Films with (110) faces: calculated ionisation energy, electron affinity and band gap

The following table summarizes calculated ionisation energy, electron affinity and band gap for 11 films with (110) faces. The calculations employed PBE+D3(BJ) as implemented in CP2K. All calculations were performed on structures previously relaxed at the PBE level.

| crystal | crystal structure | film | ionisation energy (eV) | electron affinity (eV) | band gap (eV) |
|---|---|---|---|---|---|
| Na6Cu2HgO6(110) | – | 7 Å, Cu at the surface | 4.34 | 4.00 | 0.34 |
| BAs(110) | zinc blende | 10.2 Å | 5.14 | 4.64 | 0.51 |
| Li5Zn7Cu2P7(110) | – | 14 Å, Cu at the surface | 4.83 | 4.27 | 0.56 |
| GaAs(110) | zinc blende | 16.3 Å | 4.75 | 4.06 | 0.69 |
| InP(110) | zinc blende | 10.5 Å | 5.21 | 4.16 | 1.05 |
| Cs2PbCl6(110) | Fm-3m | 7.7 Å | 7.33 | 5.57 | 1.75 |
| Na2HgO2(110) | – | 7 Å, Hg at the surface | 4.78 | 2.91 | 1.88 |
| Al3PN2(110) | Cmc2_1 | 5.0 Å | 5.98 | 4.03 | 1.95 |
| CsH(110) | CsCl type | 21.8 Å | 2.80 | 0.55 | 2.25 |
| SiO2(110) | C222_1 | 8.8 Å | 7.25 | 4.46 | 2.79 |
| CsKSnCl6(110) | F-43m | 3.7 Å | 7.07 | 4.18 | 2.90 |

A larger electron affinity is, for the most part, accompanied by a higher ionisation energy. A counterexample is given by BAs(110) and CsKSnCl6(110). With an electron affinity of 4.64 eV, BAs(110) exceeds CsKSnCl6(110) (4.18 eV) in this respect, but its ionisation energy, 5.14 eV, is lower than the 7.07 eV found for CsKSnCl6(110). The electron affinity of InP(110) (4.16 eV) is close to that of CsKSnCl6(110) (4.18 eV), whereas their ionisation energy values, 5.21 eV and 7.07 eV, are distinctly different.